**Results for crystals that contain aluminium: shear modulus, formation energy and bulk modulus**

Listed in the table are the shear modulus, formation energy and bulk modulus of 8 crystals that contain aluminium, computed with PW91 using the SIESTA 5.4.2 code.

| crystal | shear modulus (GPa) | formation energy (eV/atom) | bulk modulus (GPa) |
|---|---|---|---|
| ScAlO3 (R3c) | 101.4 | -3.334 | 180 |
| LiZnAlF6 (P312) | 41.2 | -3.137 | 85 |
| AlInO3 (R3m) | 85.9 | -2.289 | 177 |
| AlInO3 (R-3c) | 94.9 | -2.269 | 182 |
| LuZnAlPd (F-43m) | 28.0 | -0.650 | 108 |
| Al3As2N (I-4m2) | 47.7 | -0.587 | 87 |
| AlIn2SbAs2 (I-4m2) | 25.7 | -0.260 | 49 |
| AlIn3BiAs3 (Amm2) | 21.9 | -0.182 | 46 |

The shear modulus runs against the formation energy here. In most pairs of crystals, the one with the higher formation energy has the lower shear modulus. One exception is worth pointing out: AlInO3 (R-3c) has a higher formation energy than LiZnAlF6 (-2.269 eV/atom against -3.137 eV/atom), but its shear modulus is higher, 94.9 GPa compared with 41.2 GPa.